Overview of the calculated band gap on the k-point mesh and volume per atom of crystals that contain strontium

For 8 crystals that contain strontium, the band gap on the k-point mesh and volume per atom were calculated with PBE+U using VASP, and the results are given in the table. A gap below 0.1 eV counts as zero.

| crystal | structure | gap on the k-point mesh (eV) | volume per atom (Å³) |
|---|---|---|---|
| Sr2Fe7F18 | P-1 | 3.26 | 13.8 |
| BaSr2Cr2O7 | I4/mmm | 0.00 | 13.1 |
| SrLuFe4O7 | Cc | 1.70 | 13.7 |
| Sr2LuCr3O8 | P4/mmm | 0.00 | 12.6 |
| Sr4CrCuO6 | Cmcm | 0.56 | 15.6 |
| Sr4Mn2Fe7O17 | P1 | 0.43 | 13.1 |
| Sr2Ca2Fe9O17 | C2 | 0.15 | 12.6 |
| SrPrMn2O6 | Pmn2_1 | 0.00 | 11.9 |

The largest volume per atom in the table is found for Sr4CrCuO6 (15.6 Å³), and the smallest volume per atom for SrPrMn2O6 (11.9 Å³). Crystals with a larger band gap on the k-point mesh tend to have a larger volume per atom as well. An exception to this tendency is provided by Sr2Ca2Fe9O17 and BaSr2Cr2O7: Sr2Ca2Fe9O17 has the larger band gap on the k-point mesh of the two (0.15 eV against 0.00 eV), yet its volume per atom (12.6 Å³) is smaller than that of BaSr2Cr2O7 (13.1 Å³).